We calculated the mean nearest-neighbour distance and formation energy of 19 crystals of space group P2_13 with PET-OMat-S in UPET, and the results are listed below. The mean atomic mass is not a result of the calculations. It follows directly from the formula.

```
crystal  mean nearest-neighbour distance (Å)  formation energy (eV/atom)  mean atomic mass (u)
NiAsSe                                2.4308                     -0.2905                    71
MgPt                                  2.6679                     -0.7119                   110
RhGe                                  2.4786                     -0.5020                    88
AlRu                                  2.4677                     -0.4553                    64
GaHg                                  2.9777                      0.0916                   135
IrSi                                  2.4672                     -0.5875                   110
BaPtSi                                2.6545                     -0.8803                   120
MnPb                                  2.8690                      0.4446                   131
AlIr                                  2.5030                     -0.7947                   110
CuGe                                  2.6386                      0.1795                    68
PtGe                                  2.5931                     -0.2875                   134
CoSbS                                 2.3911                     -0.3572                    71
MnGe                                  2.4284                     -0.1513                    64
ReGe                                  2.4683                      0.1227                   129
NiSbS                                 2.4366                     -0.3098                    71
PtSnSe                                2.6339                     -0.5522                   131
WGe                                   2.5181                      0.1162                   128
AlNi                                  2.4072                     -0.6385                    43
ZnPt                                  2.5897                     -0.4558                   130
```

The mean atomic mass and the mean nearest-neighbour distance mostly go up together in this table: a higher mean atomic mass usually comes with a larger mean nearest-neighbour distance. Not every crystal fits, though. ReGe has a higher mean atomic mass than CuGe (129 u against 68 u), yet a smaller mean nearest-neighbour distance (2.4683 Å against 2.6386 Å). Comparing ZnPt with MgPt gives a further exception. Although ZnPt has the higher mean atomic mass of the two (130 u versus 110 u), its mean nearest-neighbour distance is smaller: 2.5897 Å for ZnPt and 2.6679 Å for MgPt. Looking down the mean nearest-neighbour distance column, the largest value belongs to GaHg (2.9777 Å) and the smallest to CoSbS (2.3911 Å).